### Crystals of space group P3m1: formation energy and volume per atom

This page collects 8 crystals of space group P3m1 together with their formation energy and volume per atom, which we calculated with PBE using GPAW 26.7.0. Note on the columns: the mean atomic mass follows from the formula alone and does not depend on the calculations.

| crystal | formation energy (eV/atom) | mean atomic mass (u) | volume per atom (Å³) |
|---|---|---|---|
| GeSn2Pb3 | 0.1795 | 155.27 | 37.7 |
| AuBiTe2 | −0.0108 | 165.29 | 37.5 |
| CdSnTeSe | −0.3612 | 109.42 | 34.7 |
| AlIn2Sb3 | −0.1340 | 103.65 | 34.0 |
| AlAuSe2 | −0.3315 | 95.47 | 26.7 |
| SiSn3O8 | −1.5394 | 42.68 | 25.8 |
| AlGa5BiAs5 | −0.2665 | 79.93 | 25.4 |
| NbSi3C4 | −0.0474 | 28.15 | 11.5 |

On the whole, the volume per atom follows the mean atomic mass: where the mean atomic mass is higher, the volume per atom tends to be larger too. One exception to this is AuBiTe2, which has a higher mean atomic mass than GeSn2Pb3 (165.29 u against 155.27 u), yet its volume per atom of 37.5 Å³ is smaller than the 37.7 Å³ of GeSn2Pb3. The largest volume per atom in the table belongs to GeSn2Pb3 (37.7 Å³), and the smallest to NbSi3C4 (11.5 Å³).